### Films that contain lead: calculated minimum direct gap and electron affinity

The following table gives the minimum direct gap and electron affinity of 6 films that contain lead, as calculated with LDA in GPAW. Structural relaxation had been carried out separately, with r2SCAN, prior to these calculations.

| crystal | crystal structure | film | minimum direct gap (eV) | electron affinity (eV) |
|---|---|---|---|---|
| PbCl2(010) | Pnma | 6.7 Å | 2.63 | 4.9 |
| PbSe(001) | rock salt | 9.4 Å | 0.74 | 3.9 |
| Pb4Te2SeS(010) | C2/m | 4.4 Å | 1.45 | 3.5 |
| PbS(001) | rock salt | 14.8 Å | 0.70 | 3.9 |
| Pb3TeSe2(001) | Immm | 13.2 Å | 0.88 | 4.1 |
| MgPbTeSe(11-20) | R3m | 8.5 Å | 1.67 | 3.8 |

Ordering the crystals by minimum direct gap did not bring their electron affinity into any evident pattern. The electron affinity ranged from 3.5 eV for Pb4Te2SeS(010) to 4.9 eV for PbCl2(010).